## A look at the volume per atom, density and band gap of crystals of three elements

What follows is a table of volume per atom, density and band gap for 9 crystals of three elements, all of it calculated with SCAN+rVV10 in VASP 6.6.1.

```
crystal	structure	volume per atom (Å³)	density (g/cm³)	band gap (eV)
GaAu5P	P4/mmm	17.15	15.0	0.0
Bi2TeO2	I4/mmm	20.08	9.6	0.0
MgHfN2	I4_1/amd	10.92	8.8	1.1
SrBi2O6	P-31m	15.89	7.0	1.6
GaAgTe2	I-42d	29.85	6.0	0.5
SrTiO3	cubic perovskite	11.88	5.1	2.3
HfSi5N8	I-4	10.34	4.9	3.9
Ti3SnO8	C222	11.99	4.5	2.8
Ti2N2O	I4/mmm	14.05	3.3	1.0
```

Crystals with a larger band gap mostly turn out to have a smaller volume per atom. Ti3SnO8 and MgHfN2 break the pattern. With 2.8 eV, Ti3SnO8 has the larger band gap (against 1.1 eV for MgHfN2), while its volume per atom of 11.99 Å³ is larger than the 10.92 Å³ of MgHfN2.